**A survey of band gap and ionisation energy in sheets that contain indium**

The following table gathers calculated values of the band gap and ionisation energy for 9 sheets that contain indium. All of them come from HSE06@PBE calculations carried out in GPAW 26.7.0. The geometries used here come from an earlier relaxation with PBE+D3(BJ).

```
crystal                        form  band gap (eV)  ionisation energy (eV)
InBr3                      2 layers          3.812                   8.065
InBrO                      2 layers          3.272                   7.964
InS              parallel, S over S          2.296                   6.691
In2Cd2O5               single layer          1.915                   8.871
InTe           parallel, Te over Te          1.796                   5.475
InAgI4                 single layer          1.629                   6.290
In2S3                      3 layers          1.446                   7.281
In2Te5                     2 layers          1.407                   5.276
InBi2SbTe3Se3              2 layers          0.740                   5.378
```

- The ionisation energy spans a range from 5.276 eV for In2Te5 to 8.871 eV for In2Cd2O5.
- On the whole, the ionisation energy is higher in crystals whose band gap is larger, although not in every case.
- One exception is InBrO: its band gap of 3.272 eV is larger than that of In2Cd2O5 (1.915 eV), but its ionisation energy, 7.964 eV, is lower than the 8.871 eV of In2Cd2O5.
- If we separate out the 3 crystals that contain tellurium, their mean ionisation energy comes to 5.376 eV, while the rest average 7.527 eV.